# Table of Fermi velocity and density of states near the Fermi level for crystals of two elements

We ran revPBE calculations in FLEUR MaX-R8.1 for 15 crystals of two elements, and the table gives their Fermi velocity and density of states near the Fermi level. The geometries were taken from an earlier relaxation with PBE. Mean atomic masses are listed for reference. They follow from the formula alone.

```
crystal    structure  mean atomic mass (u)  mean Fermi velocity (×10⁵ m/s)  DOS within 0.2 eV of the Fermi level (states/eV per atom)
MnSi2       fluorite                    37                            4.76                                                      0.661
MnS        rock salt                    43                            5.43                                                      0.484
NbC         P6_3/mmc                    52                            5.81                                                      0.464
MnCo       CsCl type                    57                            3.27                                                      0.856
LiAg        I4_1/amd                    57                            8.64                                                      0.330
NbP      zinc blende                    62                            2.91                                                      1.082
NbP        rock salt                    62                            6.60                                                      0.763
BaSi2      CdI2 type                    64                            5.60                                                      0.327
InP        rock salt                    73                            6.95                                                      0.551
TiPd            Pmma                    77                            2.85                                                      1.203
FePd       CsCl type                    81                            2.83                                                      1.369
Cu2Ir         I4/mmm                   106                            3.71                                                      0.905
IrMo3           Pmm2                   120                            3.56                                                      1.060
Ag2Au      CdI2 type                   138                           12.85                                                      0.276
LuHg       CsCl type                   188                            5.31                                                      0.687
```

The density of states near the Fermi level and the Fermi velocity tend to move in opposite directions: a higher density of states near the Fermi level usually comes with a lower Fermi velocity. NbP (rock salt) and MnS go against this. The density of states near the Fermi level is 0.763 states/eV per atom for NbP (rock salt) and 0.484 states/eV per atom for MnS, while the Fermi velocity is 6.60 ×10⁵ m/s for NbP (rock salt) and 5.43 ×10⁵ m/s for MnS, so NbP (rock salt) has the higher Fermi velocity despite its higher density of states near the Fermi level. The same happens for InP and BaSi2. Although InP has the higher density of states near the Fermi level of the two (0.551 states/eV per atom for InP, 0.327 states/eV per atom for BaSi2), its Fermi velocity is higher, with 6.95 ×10⁵ m/s against 5.60 ×10⁵ m/s for BaSi2. No crystal here exceeds the Fermi velocity of Ag2Au, which is 12.85 ×10⁵ m/s, and none falls below that of FePd, which is 2.83 ×10⁵ m/s.